**Density, elastic constant C44, Debye temperature and elastic constant C11 for a set of crystals that contain silicon**

Listed are 12 crystals that contain silicon together with their density, elastic constant C44, Debye temperature and elastic constant C11. The numbers come from calculations with r2SCAN, run in VASP.

```
crystal       structure  density (g/cm³)  C44 (GPa)  elastic Debye temperature (K)  C11 (GPa)
SiTe2             I-42d              4.5       20.0                            161      34.82
Si3Sb4            P-43m              4.8       30.9                            258      76.94
SiSn        zinc blende              4.5       51.7                            333     104.59
SiSn             P6_3mc              4.5       35.8                            337     125.87
BaSi2            P4_132              4.2       47.9                            340      94.82
SrSi2            P4_132              3.4       49.5                            372      91.50
CoPtSi     half-Heusler             11.5       63.8                            376     383.97
Ca6AuSiN2         Fm-3m              3.7       38.9                            382     113.28
Ca2Si      antifluorite              2.0       21.8                            391      88.36
SrAlSiH            P3m1              3.1       42.8                            464     151.10
Si3Ge              P3m1              3.1       52.2                            549     190.83
Hf2SiGeO8         I-4m2              7.3      105.0                            570     427.53
```

- The highest elastic constant C11 in the table belongs to Hf2SiGeO8, at 427.53 GPa. At the other end, SiTe2 has the lowest elastic constant C11, at 34.82 GPa.
- The elastic constant C44 mostly follows the elastic constant C11. Crystals whose elastic constant C11 is higher generally show a higher elastic constant C44.
- A case that breaks the pattern is SiSn (P6_3mc). Its elastic constant C11 of 125.87 GPa is higher than the 91.50 GPa of SrSi2, and yet its elastic constant C44, at 35.8 GPa, is lower than the 49.5 GPa of SrSi2.